### Table of change in volume per atom and distance to the site's neighbours for point defects in crystals that contain silicon

For 17 point defects in crystals that contain silicon, the table gives the change in volume per atom and distance to the site's neighbours as calculated with MACE-MPA-0. The calculations were run in MACE 0.3.16.

```
crystal     crystal structure                                                             defect  change in volume (%)  mean distance to neighbours (Å)
NiPt3Si4                   Pm                                                           16.7% Ga                   1.0                           2.6425
SiGeO4                P-42_1m                                                            12.5% N                   1.5                           1.8578
WSi2                   I4/mmm                    5.56% Sn, +2% biaxial strain in the (001) plane                   1.0                           2.7093
SnSiO4                   Cmmm  Al-doped, +1% biaxial strain in the (001) plane, cell of 24 atoms                  -2.6                           1.9526
SiC                  wurtzite                                                           5.56% Ga                   1.0                           2.0228
SiO2                   P6_322                                         Bi-doped, cell of 36 atoms                   4.0                           2.1696
Si2PbN4                 I-42d                                         In-doped, cell of 28 atoms                  -1.1                           2.1482
Si5Ge2Sn3                  Cm                                                             10% Sb                   2.7                           2.6581
KLaSiS4                P2_1/m                                                           6.25% Cl                  -0.2                           2.2673
TiNbSi4                  F222                                                           6.25% Zn                   0.6                           2.8568
SiGe                     R-3m                                         Mg-doped, cell of 28 atoms                   1.7                           2.5554
SiGe2Sn                  P3m1                                         Ta-doped, cell of 36 atoms                  -1.3                           2.5216
SiGeSn4N8                  Pm                                                           12.5% Al                  -2.3                           1.8835
Si3Ge3N8                   Pm                                         Bi-doped, cell of 28 atoms                   4.6                           2.1232
HfCo2Si2               I4/mmm                                                             10% Fe                   0.1                           2.2324
ZrTiSi4                  Amm2                                                             20% Sc                  -0.4                           2.7788
Zr2HfTiSi4                 Pm                                                             25% Ta                  -1.8                           2.7167
```

- There is no clear connection here between the change in volume per atom and the distance to the site's neighbours.
- Looking at the distance to the site's neighbours column, TiNbSi4 with 6.25% Zn comes out on top with 2.8568 Å and SiGeO4 with 12.5% N at the bottom with 1.8578 Å.
- Among the crystals, 3 contain titanium. Their mean distance to the site's neighbours is 2.7841 Å, compared with 2.2675 Å for the remaining ones.